# Transverse speed of sound, elastic constant C44, effective electron mass and longitudinal speed of sound, computed for crystals that contain potassium

VASP calculations with LDA supplied the transverse speed of sound, elastic constant C44, effective electron mass and longitudinal speed of sound of the 9 crystals that contain potassium tabulated below.

```
crystal	transverse speed of sound (km/s)	C44 (GPa)	electron mass (mₑ)	longitudinal speed of sound (km/s)
KTaO3 (cubic perovskite)	4.32	100.14	0.37	7.4
KZnF3 (cubic perovskite)	3.10	34.57	0.44	6.0
KH (rock salt)	2.78	10.39	0.48	4.6
K2S (antifluorite)	2.33	9.85	0.34	4.4
RbKSn2O3 (R-3m)	2.31	17.41	0.23	3.8
KNaTe (P4/nmm)	1.83	9.93	0.21	3.3
K2TeCl6 (Fm-3m)	1.82	11.68	0.43	3.5
K2Te (antifluorite)	1.65	7.32	0.28	3.1
CsKCdSe2 (P-4m2)	1.43	6.35	0.27	3.1
```

A higher elastic constant C44 goes, on the whole, with a higher longitudinal speed of sound. RbKSn2O3 runs against this tendency: its elastic constant C44 of 17.41 GPa is higher than that of KH (10.39 GPa), yet its longitudinal speed of sound, 3.8 km/s, is lower than the 4.6 km/s of KH. Likewise, K2TeCl6 has a higher elastic constant C44 than K2S (11.68 GPa compared with 9.85 GPa), while its longitudinal speed of sound is lower, at 3.5 km/s against 4.4 km/s. The elastic constant C44 ranges from 6.35 GPa for CsKCdSe2 to 100.14 GPa for KTaO3.